The table lists the calculated densities of states near the Fermi level of 10 crystals of four elements, obtained with optB88-vdW in VASP. The structures had been relaxed with PBEsol before these calculations. Mean atomic masses are obtained from the formulas alone and are not results of the calculations.

\begin{tabular}{lrrr}
\hline
crystal & structure & mean atomic mass (u) & DOS within 0.2 eV of the Fermi level (states/eV per atom) \\
\hline
InBiTeO & P4/nmm & 116.8 & 0.4 \\
SiGePbC & P3m1 & 80.0 & 0.1 \\
HfTi2TaSi4 & Pmmm & 70.9 & 0.6 \\
Mn2CdNi4Si & R-3m & 60.6 & 0.6 \\
Ni3MoSi2Ge2 & Pm & 59.2 & 0.5 \\
Cu2IrReN6 & R-3 & 59.0 & 0.6 \\
MgZnAgSi & F-43m & 56.4 & 0.5 \\
CoCuSiGe & Pmc2\_1 & 55.8 & 0.3 \\
Ca2FeMoSi2 & P-4m2 & 48.0 & 0.7 \\
Si2GeSnC2 & Imm2 & 45.3 & 0.3 \\
\hline
\end{tabular}

The density of states near the Fermi level ranges from 0.1 states/eV per atom for SiGePbC to 0.7 states/eV per atom for Ca2FeMoSi2. For these crystals, mean atomic mass and density of states near the Fermi level are not clearly related. Crystals that contain germanium (4 in the table) average 0.3 states/eV per atom in density of states near the Fermi level, the others 0.6 states/eV per atom.